# Table of Young's modulus, Debye temperature and formation energy for crystals of space group Pm-3m

Using UPET with PET-OMAD-S, we computed Young's modulus, Debye temperature and formation energy for 11 crystals of space group Pm-3m. The values follow. The mean atomic mass is not a calculated result but follows from the formula.

```
crystal   Young's modulus (GPa)  elastic Debye temperature (K)  formation energy (eV/atom)  mean atomic mass (u)
Lu3ZrN4                  389.41                         539.10                       -1.75                 84.02
Zr4P3N                   181.27                         448.19                       -1.34                 58.98
Lu3ZrP4                  118.61                         299.10                       -1.40                 92.50
Sc3GaPb                   96.75                         304.13                       -0.23                 82.36
La4P3N                    78.54                         263.40                       -1.22                 82.82
La4TeS3                   61.71                         216.02                       -1.81                 97.43
YPb3S4                    56.34                         197.38                       -0.88                104.84
Pb4TeSe3                  55.09                         171.23                       -0.47                149.16
La4PTe3                   39.38                         158.80                       -1.40                121.18
Zn3GaN                    33.17                         185.08                        0.33                 55.97
Cs3KI4                    10.63                          92.84                       -1.63                118.18
```

Crystals whose Debye temperature is higher tend to have a higher Young's modulus as well. This does not hold for Sc3GaPb and Lu3ZrP4. Although Sc3GaPb has the higher Debye temperature (304.13 K against 299.10 K), its Young's modulus of 96.75 GPa is lower than the 118.61 GPa of Lu3ZrP4. Values of Debye temperature run from 92.84 K (Cs3KI4) up to 539.10 K (Lu3ZrN4).